Below are the ionisation energy, electron affinity and band gap of 9 films with (110) faces that contain sulfur. All values come from LAK calculations run in VASP 6.6.1. Geometries were taken from a prior relaxation with PBEsol.

| crystal | crystal structure | film | ionisation energy (eV) | electron affinity (eV) | band gap (eV) |
|---|---|---|---|---|---|
| PbSnS2(110) | P4/mmm | 11.8 Å | 4.2 | 2.9 | 1.34 |
| Pb3SeS2(110) | I4/mmm | 11.9 Å | 4.5 | 2.8 | 1.66 |
| Pb2SeS(110) | P4/mmm | 12.0 Å | 4.5 | 3.0 | 1.55 |
| SnS(110) | rock salt | 8.1 Å | 4.7 | 3.4 | 1.24 |
| Cd5Te2S3(110) | – | 10 Å, Te at the surface | 5.1 | 3.7 | 1.37 |
| Na2PS3(110) | C2/m | 11.1 Å | 5.3 | 1.8 | 3.52 |
| Hg2SeS(110) | – | 9 Å, S at the surface | 5.7 | 4.8 | 0.89 |
| Sn2SeS3(110) | Imm2 | 15.7 Å | 6.1 | 5.1 | 1.00 |
| CdS(110) | – | 10 Å, S at the surface | 6.3 | 4.1 | 2.25 |

The largest electron affinity in the table belongs to Sn2SeS3(110), at 5.1 eV, and the smallest to Na2PS3(110), at 1.8 eV. Across the table, the ionisation energy tends to be higher in crystals whose electron affinity is larger.

The tendency does not hold for Pb2SeS(110) and Na2PS3(110). Although the electron affinity of Pb2SeS(110), 3.0 eV, is larger than that of Na2PS3(110), 1.8 eV, its ionisation energy of 4.5 eV is lower than the 5.3 eV of Na2PS3(110). Of the crystals, 3 contain lead. Their mean electron affinity is 2.9 eV, compared with 3.8 eV for the remainder.